Point defects in crystals that contain oxygen: maximum gap near the Fermi level and maximum atomic spin moment

We calculated the maximum gap near the Fermi level and maximum atomic spin moment of 13 point defects in crystals that contain oxygen. The method was r2SCAN+rVV10. The program was VASP. The results are collected in the table below. The structures used here were not relaxed with the same method. They were relaxed beforehand with r2SCAN.

```
crystal,crystal structure,defect,max. gap near the Fermi level (eV),max. spin moment of an atom (μB)
GeSn3O8,Immm,"P-doped, cell of 24 atoms",0.7,0.40
ScTaO4,Pc,12.5% N,1.2,0.55
YBi2ClO4,P4/mmm,"S-doped, cell of 32 atoms",1.2,0.36
LaTaO4,Cmc2_1,6.25% P,1.5,0.32
Ta2O5,C2/c,5% N,1.8,0.54
Na2SeO4,Fddd,"Se vacancy, cell of 27 atoms",2.4,1.28
HfO2,P2_1/c,12.5% N,2.6,0.52
Na3ClO,Pm-3m,"Se-doped, cell of 40 atoms",2.7,0.14
Na3SbO4,P-43n,"Sn-doped, cell of 32 atoms",2.8,0.18
K2MoO4,C2/m,"Sr-doped, cell of 28 atoms",3.6,0.62
K3TaO8,I-42m,"K vacancy (4-fold site), cell of 23 atoms",3.8,0.11
SiO2,I-42d,"Si vacancy, cell of 23 atoms",3.9,0.74
YClO,P4/nmm,"Li interstitial, cell of 25 atoms",4.7,0.11
```

Let us start with the maximum gap near the Fermi level. The Li interstitial in YClO has the largest maximum gap near the Fermi level in the table, at 4.7 eV. P-doped GeSn3O8 has the smallest, at 0.7 eV. We looked for a connection between the maximum gap near the Fermi level and the maximum atomic spin moment. In this table, none is clearly visible.